Listed below are 8 crystals of four elements together with their density and Poisson's ratio, as calculated with MACE-MPA-0 in MACE 0.3.16.

```
crystal,density (g/cm³),Poisson's ratio
Ba2TaSnO6 (R-3m),7.234,0.2259
MgFeS2O8 (Amm2),3.141,0.2575
Sr2NbRuO6 (P4/mmm),5.859,0.3150
ZrTiV2O8 (P1),4.600,0.3184
LaNbGe2O8 (I-4m2),5.334,0.3454
MnZnCd2S4 (Cm),4.163,0.3514
NiPdPt2Si2 (P-4m2),11.344,0.3655
YInCu2O4 (C2/m),5.396,0.3714
```

In this table, the density and the Poisson's ratio show no clear relation to each other.